Results for crystals of space group C2/m: mean nearest-neighbour distance, formation energy and density of states near the Fermi level

We start with 6 crystals of space group C2/m. Their mean nearest-neighbour distance, formation energy and density of states near the Fermi level were calculated with rVV10 in the unnamed code, and the table shows the results.

| crystal | mean nearest-neighbour distance (Å) | formation energy (eV/atom) | DOS within 0.2 eV of the Fermi level (states/eV per atom) |
|---|---|---|---|
| Zr2TaS6 | 2.530 | −1.492 | 0.4 |
| ScBN2 | 1.655 | −1.166 | 0.1 |
| PtMoS4 | 2.445 | −0.456 | 0.6 |
| CoPS3 | 2.149 | −0.336 | 0.3 |
| MnPSe3 | 2.341 | −0.185 | 0.3 |
| AlBAs2 | 2.118 | 0.011 | 0.1 |

If you sort the table by density of states near the Fermi level, you will find that a higher density of states near the Fermi level generally means a larger mean nearest-neighbour distance. Not every pair follows this pattern. Compare PtMoS4 and Zr2TaS6: PtMoS4 has the higher density of states near the Fermi level, 0.6 states/eV per atom to 0.4 states/eV per atom, and still its mean nearest-neighbour distance, 2.445 Å, is smaller than the 2.530 Å of Zr2TaS6. The mean density of states near the Fermi level is 0.4 states/eV per atom for the 3 crystals that contain sulfur and 0.2 states/eV per atom for all other crystals in the table.